# Calculated work function, density of states near the Fermi level, mean nearest-neighbour distance and band gap of films that contain lead

For each of 7 films that contain lead, the table gives work function, density of states near the Fermi level, mean nearest-neighbour distance and band gap. Values are results of PBEsol calculations carried out with VASP 6.6.1.

```
crystal              crystal structure                     film  work function (eV)  DOS within 0.2 eV of the Fermi level (states/eV per atom)  mean nearest-neighbour distance (Å)  band gap (eV)
Sr5Si5Ge3Pb2(11-20)                  –  11 Å, Pb at the surface               3.312                                                      0.432                               2.7194           0.00
InPb(010)                         C2/m                   13.7 Å               3.755                                                      0.527                               3.2510           0.00
PbBi(010)                       P2_1/m                    9.0 Å               4.004                                                      0.420                               3.1359           0.00
Hf3Pd3Si2Pb(001)                     –  11 Å, Pb at the surface               4.036                                                      0.537                               2.5639           0.00
RuPb2(100)                      rutile                    6.7 Å               4.050                                                      0.589                               2.6741           0.00
Rh7Ge2Pb5(10-10)                     –  11 Å, Ge at the surface               4.208                                                      0.587                               2.5901           0.00
RuPbO4(100)                    P-42_1m                    9.5 Å               5.359                                                      0.437                               1.9165           0.00
```

In general, the mean nearest-neighbour distance is smaller where the work function is larger. The relation is a tendency, not a rule. The tendency does not hold for InPb(010) compared with Sr5Si5Ge3Pb2(11-20). With a larger work function (3.755 eV, against 3.312 eV for Sr5Si5Ge3Pb2(11-20)), InPb(010) has a larger mean nearest-neighbour distance, 3.2510 Å against 2.7194 Å. At the upper end of the mean nearest-neighbour distance range is InPb(010) with 3.2510 Å. At the lower end is RuPbO4(100) with 1.9165 Å.